## Point defects in crystals that contain phosphorus: calculated outward shift of the neighbours and maximum shift of a host atom

In a series of VASP calculations with r2SCAN, the outward shift of the neighbours and maximum shift of a host atom were determined for 12 point defects in crystals that contain phosphorus, and the table summarizes the outcome.

| crystal | crystal structure | defect | mean outward shift of neighbours (Å) | max. shift of a host atom (Å) |
|---|---|---|---|---|
| Sr3P2O8 | R-3m | P vacancy, cell of 51 atoms | -0.329 | 1.73 |
| AlInB2P4 | R3m | In vacancy, cell of 31 atoms | -0.522 | 0.74 |
| Al3In3P2N4 | P3m1 | In vacancy (site 2 of 3), cell of 35 atoms | -0.382 | 0.58 |
| In3AsP2 | Pmm2 | In vacancy (site 1 of 4), cell of 23 atoms | -0.186 | 0.42 |
| AlBP2 | P3m1 | B-on-Al antisite (site 1 of 3), cell of 48 atoms | -0.247 | 0.40 |
| GaBP2 | R3m | P-on-Ga antisite, cell of 28 atoms | 0.036 | 0.23 |
| In5AsP4 | Cm | In vacancy (site 4 of 5), cell of 29 atoms | -0.160 | 0.21 |
| OsP2 | Pnnm | Os-on-P antisite, cell of 24 atoms | 0.073 | 0.14 |
| ZrP | rock salt | P vacancy, cell of 31 atoms | 0.133 | 0.13 |
| Al4Sb2AsP | R3m | Al-on-Sb antisite (site 2 of 2), cell of 32 atoms | -0.065 | 0.12 |
| Nb4AsP3 | Pmm2 | Nb vacancy (site 1 of 4), cell of 31 atoms | -0.004 | 0.06 |
| GaAlP2 | R3m | Ga-on-Al antisite, cell of 28 atoms | -0.006 | 0.01 |

On the whole, the maximum shift of a host atom is smaller where the outward shift of the neighbours is larger, even if not every pair of crystals follows this pattern. An exception to the trend appears when the P-on-Ga antisite in GaBP2 is compared with the Al-on-Sb antisite in Al4Sb2AsP. The outward shift of the neighbours of the P-on-Ga antisite in GaBP2, 0.036 Å, is larger than that of the Al-on-Sb antisite in Al4Sb2AsP, -0.065 Å, and still its maximum shift of a host atom is larger, 0.23 Å against 0.12 Å. Of all the crystals listed, the P vacancy in Sr3P2O8 shows the largest maximum shift of a host atom (1.73 Å) and the Ga-on-Al antisite in GaAlP2 the smallest (0.01 Å).